## Computed distance to the site's neighbours and change in volume per atom for point defects in crystals that contain indium

Here we look at 8 point defects in crystals that contain indium. For each one, the distance to the site's neighbours and change in volume per atom were computed with TPSS, using VASP 6.6.1, and the results are collected in the table.

```
crystal        crystal structure                                                               defect  mean distance to neighbours (Å)  change in volume (%)
InBi                      P4/nmm                                                               25% Sn                           3.2743                 -2.76
Ga2InN3                   Cmc2_1                                                               25% Si                           1.8229                 -1.67
InIrBi              half-Heusler                                           Sb-doped, cell of 24 atoms                           2.7342                 -0.78
YSc2InN4                    P2/m                                                                25% O                           2.3637                 -0.71
GaInAsP                     P3m1                                                               25% Hg                           2.5883                 -0.61
Ga6InSb7                    Imm2                                                             14.3% Se                           2.6073                 -0.42
Al2GaInSb2As2                 Pm  Pb-doped, +1.2% biaxial strain in the (001) plane, cell of 32 atoms                           2.8975                  0.67
Sc3InN4                   I4/mmm                                                                25% C                           2.3120                  2.55
```

Plotting distance to the site's neighbours against change in volume per atom for these crystals would give no clear trend. Of all the crystals listed, InBi with 25% Sn has the largest distance to the site's neighbours and Ga2InN3 with 25% Si the smallest distance to the site's neighbours, with 3.2743 Å and 1.8229 Å.